The table below lists the lattice parameter a, formation energy and elastic constant C11 of 9 crystals of space group Pm-3m that contain carbon. All values were calculated with PET-OMat-S in UPET 0.3.1.

```
crystal	a (Å)	formation energy (eV/atom)	C11 (GPa)
GaCd3C	4.674	0.7150	69.3
Re3SnC	4.160	0.4815	472.9
Pd4C	4.123	0.2228	267.7
CdNi3C	3.856	-0.0023	304.8
LiNi3C	3.740	-0.0955	344.3
Ta3MoC4	4.452	-0.4414	656.4
Zr3VC4	4.594	-0.6735	468.4
Zr3NbC4	4.652	-0.8261	487.6
Zr3TaC4	4.643	-0.8633	506.7
```

As a rough rule in this set, the higher the elastic constant C11, the lower the formation energy, with some pairs breaking the pattern. There are exceptions, Re3SnC among them. Its elastic constant C11 (472.9 GPa) is higher than that of CdNi3C (304.8 GPa), while its formation energy (0.4815 eV/atom) is higher than that of CdNi3C (-0.0023 eV/atom). A further case is Ta3MoC4 compared with Zr3NbC4: Ta3MoC4 has a higher elastic constant C11, 656.4 GPa against 487.6 GPa, but a formation energy that is higher, -0.4414 eV/atom against -0.8261 eV/atom.